For 14 crystals that contain silicon we calculated the densities of states near the Fermi level with WC in FLEUR. The values are set out in the following table. Before these calculations, all structures had been relaxed using LDA. Mean atomic mass is included for reference. It is set by the formula and is not a calculated quantity. These results say nothing about whether every crystal listed can be synthesised. Some are known only from calculation.

```
crystal,DOS within 0.2 eV of the Fermi level (states/eV per atom),mean atomic mass (u)
TiVSi4 (Amm2),0.49,35
CoNiSi4 (R-3m),0.17,38
TiNbSi4 (Amm2),0.40,42
NiSi (Pnma),0.26,43
ZrTiNi2Si4 (Pm),0.33,46
Co2PtSi6 (P-3m1),0.25,53
HfTiSi2 (Pmmm),0.48,71
TiTaSi2 (Pmmm),0.53,71
ZrTa3Si4 (Pmm2),0.45,93
NiPt2RuSi2 (R-3m),0.89,101
HfTa3Si4 (Pmm2),0.41,104
YIr2Si2 (I4/mmm),0.34,106
NiPt2IrSi2 (R-3m),0.60,116
Pt6SiGe2 (P-62m),0.21,149
```

For this set of crystals, knowing the mean atomic mass gives little guide to the density of states near the Fermi level.